This file holds band gap, density and mean nearest-neighbour distance for 12 crystals of space group R3m that contain selenium. The values come from PBE+D3 calculations run in CP2K.

| crystal | band gap (eV) | density (g/cm³) | mean nearest-neighbour distance (Å) |
|---|---|---|---|
| CdHgTeSe | 0.000 | 6.701 | 2.720 |
| Al2SeS | 1.288 | 2.927 | 2.390 |
| CdHgSeS | 0.000 | 6.424 | 2.589 |
| CuSeCN | 1.754 | 3.570 | 1.519 |
| BiSb3Se6 | 0.000 | 6.276 | 2.875 |
| Cu2SeBr | 0.000 | 5.500 | 2.364 |
| Cd2SeS | 0.652 | 5.120 | 2.579 |
| HgCdSe2 | 0.000 | 6.690 | 2.662 |
| Hg2TeSe | 0.000 | 7.730 | 2.721 |
| InSe | 0.213 | 5.331 | 2.675 |
| ZnHgTeSe | 0.000 | 6.753 | 2.612 |
| HgPbSe2 | 0.643 | 7.268 | 2.726 |

BiSb3Se6 has the largest mean nearest-neighbour distance in the table, 2.875 Å. CuSeCN has the smallest mean nearest-neighbour distance, 1.519 Å. The table shows a trend. Where the density is higher, the mean nearest-neighbour distance is mostly larger. One exception is ZnHgTeSe. It has a higher density than BiSb3Se6 (6.753 g/cm³ against 6.276 g/cm³), but its mean nearest-neighbour distance is smaller (2.612 Å against 2.875 Å).